Outward shift of the neighbours, defect formation energy and maximum shift of a host atom across point defects in crystals that contain sulfur

The table below lists the outward shift of the neighbours, defect formation energy and maximum shift of a host atom of 6 point defects in crystals that contain sulfur, all calculated with PBE+D3(BJ) in Quantum ESPRESSO 7.5.

| crystal | crystal structure | defect | mean outward shift of neighbours (Å) | defect formation energy (eV) | max. shift of a host atom (Å) |
|---|---|---|---|---|---|
| GeSnS4 | P3m1 | Sn vacancy, cell of 23 atoms | -0.25 | 3.425 | 1.2 |
| AlPS4 | P222 | Al vacancy (site 1 of 2), cell of 23 atoms | 0.04 | 4.178 | 1.0 |
| SnSeS | P3m1 | Se vacancy (site 1 of 4), cell of 35 atoms | 0.06 | 1.301 | 0.6 |
| SnS2 | CdI2 type | Sn-on-S antisite, +1% biaxial strain in the (0001) plane, cell of 27 atoms | -0.03 | 1.345 | 0.2 |
| GaIn3Se3S | P3m1 | Ga-on-Se antisite (site 1 of 3), cell of 32 atoms | -0.15 | 2.729 | 0.2 |
| In2SeS | P3m1 | S-on-Se antisite (site 2 of 2), cell of 32 atoms | -0.03 | -0.264 | 0.0 |

As a rough rule, crystals with a larger maximum shift of a host atom here also tend to have a higher defect formation energy, though not in every case. For the Se vacancy in SnSeS and the Ga-on-Se antisite in GaIn3Se3S, the maximum shift of a host atom is 0.6 Å and 0.2 Å, and the defect formation energy is 1.301 eV and 2.729 eV. Here the crystal with the larger maximum shift of a host atom has the lower defect formation energy, against the tendency. Among the 3 crystals that contain selenium, the mean defect formation energy is 1.255 eV. The remaining crystals give 2.983 eV. The defect formation energy ranges from -0.264 eV for the S-on-Se antisite in In2SeS up to 4.178 eV for the Al vacancy in AlPS4. The defect energies are for neutral defects, with atoms taken from or given to the pure elements.